The table lists the maximum atomic spin moments of 14 crystals that contain cobalt, calculated with PBE in VASP 6.6.1. The mean atomic mass is taken from the formulas. It is not an output of the calculations.

\begin{tabular}{lrrr}
\hline
crystal & structure & max. spin moment of an atom (μB) & mean atomic mass (u) \\
\hline
LaGaIn3Co & Cmcm & 0.00 & 102 \\
CoSb2O4 & P4\_2/mbc & 2.57 & 52 \\
Hf4Fe6CoGe6 & Im-3m & 0.99 & 91 \\
Co2Ni2SiGe & P-6m2 & 0.36 & 56 \\
Mg3Al7Co3 & P6\_3/mmc & 0.00 & 34 \\
Co6Pb5B2 & P-62m & 0.00 & 109 \\
Sc2CoRuO6 & C2/m & 1.32 & 35 \\
Nb4Co7W2 & R-3m & 0.50 & 89 \\
CoNiCuRh & C2 & 1.87 & 71 \\
Hf3Co5B2 & P4/mbm & 0.00 & 85 \\
Fe2Co3Pt3 & R3m & 2.84 & 109 \\
Mn2Co2SiGe & Pmc2\_1 & 3.09 & 55 \\
CrCo10Cu4Sn5 & R-3m & 2.28 & 74 \\
FeCoB & Cm & 2.11 & 42 \\
\hline
\end{tabular}

No clear trend connects mean atomic mass with maximum atomic spin moment in this set. For Co2Ni2SiGe and Mn2Co2SiGe, the mean atomic mass is almost the same, 56 u and 55 u, whereas the maximum atomic spin moment is clearly different, 0.36 μB and 3.09 μB.